### Computed minimum direct gaps for crystals that contain oxygen

I calculated the minimum direct gaps of 13 crystals that contain oxygen with G0W0@PBE, running ABINIT 10.8.3, and set out the values in the table below. The atomic positions and cell shapes are those obtained by an earlier relaxation with PBE. The mean atomic mass in the table is not a result of the calculations. It follows directly from the chemical formula.

```
crystal         minimum direct gap (eV)  mean atomic mass (u)
NaHO (Cmcm)                         5.7                 13.33
NaNO3 (R32)                         7.8                 17.00
SiO2 (I-42d)                        8.7                 20.03
TiO2 (Fd-3m)                        5.4                 26.62
Na3IO (Pm-3m)                       3.2                 42.37
HfSiO4 (F-43m)                      6.9                 45.10
Y2O3 (P-3m1)                        5.7                 45.16
Cu2O (Pn-3m)                        1.3                 47.70
ScTaO4 (Cmmm)                       4.0                 48.32
TaO2F (P4/mmm)                      4.2                 57.99
LiYTeO (P3m1)                       1.4                 59.86
PbTiO3 (Amm2)                       4.2                 60.61
SnPbO3 (P4mm)                       3.0                 74.78
```

There is a tendency, though not a strict one, for the mean atomic mass to decrease as the minimum direct gap increases. Consider PbTiO3 and Cu2O. The minimum direct gap is 4.2 eV for PbTiO3 and 1.3 eV for Cu2O, so PbTiO3 has the larger minimum direct gap. Its mean atomic mass, however, is higher: 60.61 u, as against 47.70 u.